Crystals that contain cobalt: product of resistivity and mean free path, Poisson's ratio, phonon-limited resistivity at 300 K and elastic constant C12

Below are 7 crystals that contain cobalt. For each, the product of resistivity and mean free path, Poisson's ratio, phonon-limited resistivity at 300 K and elastic constant C12 are given. The values come from PBEsol calculations in the unnamed plane-wave code.

```json
[
  {"crystal": "Al3CoAg (P3m1)", "resistivity × mean free path (×10⁻¹⁶ Ω m²)": 16.472, "Poisson's ratio": 0.26, "resistivity from phonons at 300 K (μΩ cm)": 7.52, "C12 (GPa)": 83},
  {"crystal": "CoAuSn4 (P4/mmm)", "resistivity × mean free path (×10⁻¹⁶ Ω m²)": 14.452, "Poisson's ratio": 0.37, "resistivity from phonons at 300 K (μΩ cm)": 17.51, "C12 (GPa)": 78},
  {"crystal": "Ta2Co (I4/mcm)", "resistivity × mean free path (×10⁻¹⁶ Ω m²)": 12.439, "Poisson's ratio": 0.34, "resistivity from phonons at 300 K (μΩ cm)": 39.52, "C12 (GPa)": 195},
  {"crystal": "TaAlCoNi (P4mm)", "resistivity × mean free path (×10⁻¹⁶ Ω m²)": 9.135, "Poisson's ratio": 0.30, "resistivity from phonons at 300 K (μΩ cm)": 19.95, "C12 (GPa)": 154},
  {"crystal": "Co2RuMo (P4/mmm)", "resistivity × mean free path (×10⁻¹⁶ Ω m²)": 8.694, "Poisson's ratio": 0.26, "resistivity from phonons at 300 K (μΩ cm)": 12.38, "C12 (GPa)": 254},
  {"crystal": "Al2CoCu (Heusler)", "resistivity × mean free path (×10⁻¹⁶ Ω m²)": 7.869, "Poisson's ratio": 0.31, "resistivity from phonons at 300 K (μΩ cm)": 9.91, "C12 (GPa)": 141},
  {"crystal": "TaCo2Ru (P4/mmm)", "resistivity × mean free path (×10⁻¹⁶ Ω m²)": 6.535, "Poisson's ratio": 0.28, "resistivity from phonons at 300 K (μΩ cm)": 16.28, "C12 (GPa)": 254}
]
```

The elastic constant C12 and the product of resistivity and mean free path tend to move in opposite directions. A higher elastic constant C12 usually comes with a smaller product of resistivity and mean free path. Compare Ta2Co and Al2CoCu. The elastic constant C12 of Ta2Co is higher: 195 GPa against 141 GPa. But its product of resistivity and mean free path is larger: 12.439 ×10⁻¹⁶ Ω m² against 7.869 ×10⁻¹⁶ Ω m².